# Crystals of space group P-4m2: density of states near the Fermi level and mean nearest-neighbour distance

Here we compare density of states near the Fermi level and mean nearest-neighbour distance for 9 crystals of space group P-4m2. The values come from calculations with PBEsol, run in Quantum ESPRESSO. The formula fixes the mean atomic mass. It is not an output of the calculations.

```
crystal     DOS within 0.2 eV of the Fermi level (states/eV per atom)  mean atomic mass (u)  mean nearest-neighbour distance (Å)
InBSb2                                                          0.129                    92                                 2.46
LiAgGeN2                                                        0.155                    43                                 2.01
Al2TeC                                                          0.197                    48                                 2.18
ZrSnSe4                                                         0.208                    88                                 2.66
TiTlCuN2                                                        0.208                    69                                 2.17
NiPd2PtSi2                                                      0.501                    87                                 2.40
TiAlTlAs2                                                       0.713                    86                                 2.65
HfNbSe4                                                         0.830                    98                                 2.63
Co4Ni3Cu                                                        1.111                    59                                 2.43
```

Of all the crystals here, ZrSnSe4 has the largest mean nearest-neighbour distance. Its value is 2.66 Å. The smallest mean nearest-neighbour distance is that of LiAgGeN2, 2.01 Å. Mean nearest-neighbour distance and mean atomic mass tend to move together. Where the mean nearest-neighbour distance is larger, the mean atomic mass is mostly higher. ZrSnSe4 goes against this. Its mean nearest-neighbour distance is larger than that of HfNbSe4, 2.66 Å against 2.63 Å. Yet its mean atomic mass is lower: 88 u against 98 u.